Results for crystals of three elements: shear modulus and bulk modulus

Here we collect shear modulus and bulk modulus of 10 crystals of three elements, each value calculated with MACE-MPA-0 using MACE.

```
crystal          shear modulus (GPa)  bulk modulus (GPa)
LiAg3Cl4 (C2/m)                  6.1                34.2
YTlGe (Cmcm)                    17.7                56.0
Mg3CoO4 (Pm)                    48.1               126.1
Si2GeC (Pmn2_1)                 48.3               123.7
Ga2Si2O7 (C2/c)                 65.7               113.8
Nb6AlPt (Pm-3)                  81.9               174.7
FeNi2Re (Pmmm)                 106.1               221.9
TiVSi4 (F222)                  106.5               154.6
Ta6C2N (P312)                  109.6               283.6
FeCoB (Cm)                     142.1               233.8
```

Among these crystals, FeCoB shows the highest shear modulus (142.1 GPa), while LiAg3Cl4 shows the lowest (6.1 GPa). The bulk modulus and the shear modulus tend to rise together here: a higher bulk modulus usually comes with a higher shear modulus. Not every pair follows the pattern. For Mg3CoO4 and Ga2Si2O7, the bulk moduli are 126.1 GPa and 113.8 GPa, so Mg3CoO4 has the higher bulk modulus, yet the shear moduli are 48.1 GPa and 65.7 GPa, and the shear modulus of Mg3CoO4 is the lower one.